**Mean nearest-neighbour distance and work function of films that contain titanium**

Entries: 7 films that contain titanium. For each, mean nearest-neighbour distance and work function as calculated with LDA (SIESTA 5.4.2).

```
crystal,crystal structure,film,mean nearest-neighbour distance (Å),work function (eV)
TiAuPt2(110),–,"8 Å, Ti at the surface",2.6761,4.83
TiAl2(010),Cmmm,18.1 Å,2.6852,4.21
Ti2NiRu(110),–,"9 Å, Ni at the surface",2.4942,3.79
TiS(11-20),WC type,6.4 Å,2.3843,3.72
Ti2Zn(001),–,"11 Å, Ti at the surface",2.6663,3.38
Ti2N(001),I4_1/amd,4.4 Å,2.0642,3.20
TiN(001),rock salt,10.5 Å,2.0486,3.04
```

- Range of mean nearest-neighbour distance: from 2.0486 Å for TiN(001) to 2.6852 Å for TiAl2(010).
- In most rows a larger work function goes with a larger mean nearest-neighbour distance.
- Counterexample: work function of TiAuPt2(110) is larger than that of TiAl2(010) (4.83 eV, 4.21 eV), yet the mean nearest-neighbour distance of TiAuPt2(110) is smaller (2.6761 Å, 2.6852 Å).